### The mean nearest-neighbour distance and Fermi velocity of crystals of space group P4/nmm

The table lists 8 crystals of space group P4/nmm with their mean nearest-neighbour distance and Fermi velocity. All values were calculated with PBE in SIESTA.

```
crystal  mean nearest-neighbour distance (Å)  mean Fermi velocity (×10⁵ m/s)
CuMo                                    2.58                           4.113
ZrCu                                    2.73                           4.876
WMo                                     2.75                           5.158
TiNi                                    2.51                           2.122
TaMo                                    2.78                           7.057
HfCd                                    3.08                           4.294
AgMo                                    2.71                           3.749
TiAu                                    2.74                           4.174
```

Crystals with a larger mean nearest-neighbour distance mostly have a higher Fermi velocity as well. HfCd and WMo go against this. HfCd has a larger mean nearest-neighbour distance (3.08 Å against 2.75 Å), yet its Fermi velocity is lower (4.294 ×10⁵ m/s against 5.158 ×10⁵ m/s). The largest mean nearest-neighbour distance belongs to HfCd, at 3.08 Å. The smallest belongs to TiNi, at 2.51 Å.